# Computed density, minimum direct gap and mean nearest-neighbour distance for elemental crystals

We used VASP with r2SCAN+D3(BJ) to calculate the density, minimum direct gap and mean nearest-neighbour distance of 9 elemental crystals. The table shows the values.

```
crystal	structure	density (g/cm³)	minimum direct gap (eV)	mean nearest-neighbour distance (Å)
H	Cmmm	0.1	9.480	0.741
N	Pa-3	1.2	7.780	1.106
N	C2/c	1.2	7.864	1.107
S	Pnnm	2.1	2.547	2.049
S	R-3	2.3	2.294	2.060
C	diamond	3.5	5.861	1.540
Se	R-3	4.8	1.710	2.367
Se	P3_121	4.9	1.283	2.384
Te	P3_121	6.2	0.315	2.851
```

Of all entries, Te has the highest density (6.2 g/cm³). H has the lowest (0.1 g/cm³). The mean nearest-neighbour distance and the density tend to rise together. Compare S (Pnnm) and C. The mean nearest-neighbour distance is 2.049 Å for S (Pnnm) and 1.540 Å for C. The density of S (Pnnm), 2.1 g/cm³, is nevertheless lower than that of C, 3.5 g/cm³.